# Linear thermal expansion coefficient at 300 K and Debye temperature for a set of crystals of space group Pm-3m

Using VASP with PBEsol, I obtained linear thermal expansion coefficient at 300 K and Debye temperature for 15 crystals of space group Pm-3m. These are listed in the table.

| crystal | linear thermal expansion at 300 K (×10⁻⁶/K) | elastic Debye temperature (K) |
|---|---|---|
| BaSr3Te4 | 15.2 | 199 |
| Sr4Se3S | 14.5 | 282 |
| RbK3F4 | 34.4 | 295 |
| Ti3GaN4 | 8.2 | 761 |
| Ca3PbSe4 | 14.8 | 277 |
| CaB6 | 5.5 | 895 |
| Zr4PN3 | 10.2 | 612 |
| Sc4SN3 | 12.3 | 787 |
| Rb3KF4 | 35.0 | 246 |
| Ca4Se3S | 14.7 | 358 |
| Na4HF3 | 33.0 | 483 |
| NiIr3Si8 | 7.2 | 332 |
| RbK3Br4 | 40.0 | 162 |
| Ca3GeN | 12.4 | 423 |
| Sr3CaF8 | 18.6 | 394 |

I find the highest Debye temperature for CaB6 (895 K) and the lowest for RbK3Br4 (162 K). In most cases a higher Debye temperature goes along with a smaller linear thermal expansion coefficient at 300 K. Na4HF3 and Sr4Se3S are an exception. Na4HF3 has the higher Debye temperature (483 K against 282 K). Yet its linear thermal expansion coefficient at 300 K is larger, at 33.0 ×10⁻⁶/K against 14.5 ×10⁻⁶/K. Averaged over the 4 crystals that contain nitrogen, the Debye temperature is 646 K, against 357 K for the remaining ones.